Crystals that contain oxygen and their calculated volume per atom and density

For 12 crystals that contain oxygen, the following table gives the volume per atom and density as calculated with SevenNet-0 in SevenNet. We take the mean atomic mass directly from the formula rather than from the calculations.

```
crystal,structure,volume per atom (Å³),density (g/cm³),mean atomic mass (u)
Ba3Ta2O8,R-3m,18.192,6.332,69
LiSbSeO,R3m,17.425,5.329,56
HfPb4O6,R-3c,16.729,9.956,100
Zr2SnPbO6,R3m,15.304,6.558,60
Y2Sc2ZrHfO10,Cm,14.895,4.859,44
BaNb2PbO6,I4/mmm,14.096,7.378,63
MgHgW2O8,P2,12.709,7.846,60
Ti2O,CdI2 type,12.334,5.014,37
LuScO3,Pnma,12.111,7.347,54
La2AlRuO6,P4/mmm,11.879,7.016,50
LiSiBO4,I-4,9.741,2.675,16
TiO2,fluorite,9.350,4.728,27
```

Ba3Ta2O8 has the largest volume per atom in the table, 18.192 Å³, and TiO2 has the smallest, 9.350 Å³. On the whole, the volume per atom rises with the mean atomic mass, with some exceptions. The tendency does not hold for BaNb2PbO6 and LiSbSeO. With 63 u against 56 u, BaNb2PbO6 has the higher mean atomic mass, yet its volume per atom is smaller: 14.096 Å³ against 17.425 Å³. Likewise, MgHgW2O8 has a higher mean atomic mass than Y2Sc2ZrHfO10 (60 u versus 44 u) and still has a volume per atom that is smaller, with 12.709 Å³ against 14.895 Å³.